**Values of volume per atom, longitudinal speed of sound and density of states near the Fermi level for crystals with the fcc structure**

Here you'll find 9 crystals with the fcc structure. For each, the volume per atom, longitudinal speed of sound and density of states near the Fermi level were calculated with r2SCAN in the unnamed plane-wave code.

| crystal | volume per atom (Å³) | longitudinal speed of sound (km/s) | DOS within 0.2 eV of the Fermi level (states/eV per atom) |
|---|---|---|---|
| Y | 33.11 | 3.703 | 1.7 |
| Sc | 25.12 | 5.062 | 1.9 |
| Ti | 17.36 | 5.999 | 1.6 |
| Ag | 17.29 | 3.712 | 0.3 |
| Pt | 15.29 | 4.042 | 1.8 |
| Tc | 14.29 | 6.692 | 1.0 |
| Rh | 13.71 | 6.346 | 1.3 |
| Ru | 13.55 | 6.981 | 1.0 |
| Cu | 11.43 | 5.096 | 0.3 |

In most cases, the crystals with a higher longitudinal speed of sound show a smaller volume per atom. Compare Tc with Cu. Although the longitudinal speed of sound of Tc is higher (6.692 km/s against 5.096 km/s), its volume per atom is larger, at 14.29 Å³ against 11.43 Å³.

Sc breaks the pattern too when set against Ag. Its longitudinal speed of sound is higher (5.062 km/s compared with 3.712 km/s), but the volume per atom of Sc (25.12 Å³) is larger than that of Ag (17.29 Å³). Among these, Ru has the highest longitudinal speed of sound (6.981 km/s) and Y has the lowest longitudinal speed of sound (3.703 km/s).